Using FLEUR with revPBE, we calculated the maximum atomic spin moment and Fermi velocity for 13 crystals of two elements. The table shows what came out. We took the crystal structures as relaxed beforehand with PBE.

| crystal | structure | max. spin moment of an atom (μB) | mean Fermi velocity (×10⁵ m/s) |
|---|---|---|---|
| TiSi2 | fluorite | 0.15 | 3.60 |
| TiCu | CsCl type | 0.57 | 2.99 |
| IrRu | CsCl type | 0.64 | 3.64 |
| Ni3Pt | Cu3Au type | 0.77 | 2.57 |
| NiPt2 | fluorite | 0.91 | 2.19 |
| NiO | rock salt | 1.53 | 2.66 |
| CoCu | P-3m1 | 1.70 | 4.93 |
| CrIr3 | Cu3Au type | 1.78 | 5.48 |
| CoAg | P-3m1 | 1.80 | 4.80 |
| MnGa | P4/mmm | 2.56 | 5.25 |
| FePd | R-3m | 2.98 | 3.73 |
| MnSb | NiAs type | 3.21 | 3.76 |
| MnS | rock salt | 4.17 | 5.43 |

As a rule of thumb for this table, the Fermi velocity is higher in crystals whose maximum atomic spin moment is larger. NiPt2 and TiSi2 go against this. Although NiPt2 has the larger maximum atomic spin moment of the two, 0.91 μB against 0.15 μB, its Fermi velocity is lower, 2.19 ×10⁵ m/s against 3.60 ×10⁵ m/s. The tendency does not hold for MnSb and CrIr3 either. The maximum atomic spin moment is larger for MnSb (3.21 μB) than for CrIr3 (1.78 μB), but the Fermi velocity of MnSb is lower, 3.76 ×10⁵ m/s as opposed to 5.48 ×10⁵ m/s. The largest maximum atomic spin moment belongs to MnS (4.17 μB). The smallest maximum atomic spin moment belongs to TiSi2 (0.15 μB).